Calculated values of the maximum atomic spin moment and gap between filled and empty levels are reported for 10 point defects in crystals that contain cadmium. VASP was used throughout, with HSE03 as the method. All calculations were performed on geometries previously relaxed with PBEsol.

```
crystal      crystal structure                                                       defect  max. spin moment of an atom (μB)  gap between filled and empty levels (eV)
Cd5SeS4                     Cm                                   Mn-doped, cell of 30 atoms                               4.4                                     1.633
CdTe                  wurtzite           12.5% Mn, +1.6% biaxial strain in the (0001) plane                               4.5                                     1.352
MgCdCl4                      –  Cl vacancy (next to 1 Cd and 2 Mg), sheet, cell of 23 atoms                               0.3                                     1.157
CdSnO3                     R32                                                      16.7% N                               0.5                                     0.731
Li4CdP2                   R-3m                           P-on-Cd antisite, cell of 28 atoms                               0.2                                     0.439
ZnAl4CdO8                F-43m                          Cd-on-Al antisite, cell of 28 atoms                               0.2                                     0.163
MgIn4CdO8                F-43m                          Mg-on-In antisite, cell of 28 atoms                               0.3                                     0.056
Mg3ZnCd2Se6                 Cm                                                      8.33% P                               0.3                                     0.000
Cd3SeS2                     Cm                   Cd vacancy (site 5 of 6), cell of 35 atoms                               0.2                                     0.000
Mg4ZnCdO6                P-3m1                                   Li-doped, cell of 48 atoms                               0.1                                     0.000
```

For the 3 crystals that contain zinc, the gap between filled and empty levels averages 0.054 eV, against 0.767 eV for all other entries. Crystals with a larger maximum atomic spin moment tend to have a larger gap between filled and empty levels as well. A deviation is observed for Mg3ZnCd2Se6 with 8.33% P compared with the P-on-Cd antisite in Li4CdP2. Its maximum atomic spin moment is larger (0.3 μB against 0.2 μB), but its gap between filled and empty levels (0.000 eV) is smaller than that of the P-on-Cd antisite in Li4CdP2 (0.439 eV).